Crystals that contain aluminium and their computed Debye temperature and formation energy

This table covers 12 crystals that contain aluminium. The columns give Debye temperature and formation energy, calculated with PET-OMAD-S using UPET 0.3.1.

| crystal | structure | elastic Debye temperature (K) | formation energy (eV/atom) |
|---|---|---|---|
| Zr4AlSn | P-6m2 | 330 | -0.456 |
| ScAlAu2 | Heusler | 198 | -0.734 |
| Al2CuPt | P-6m2 | 314 | -0.432 |
| Al5Mo | P6_322 | 625 | -0.228 |
| Al8Sb7As | Fmm2 | 289 | -0.150 |
| AlBSbN | R3m | 510 | -0.278 |
| TiAlAu | half-Heusler | 354 | -0.454 |
| AlGaIn2Sb4 | I-4 | 216 | -0.094 |
| Al3SbAs2 | I-4m2 | 326 | -0.304 |
| Al3Ir | Pmm2 | 373 | -0.451 |
| AlGa4As3P2 | Cm | 351 | -0.371 |
| TaNbAl6 | Amm2 | 508 | -0.366 |

Of all entries, Al5Mo has the highest Debye temperature (625 K). ScAlAu2 has the lowest (198 K). No clear pattern links the Debye temperature to the formation energy in this set.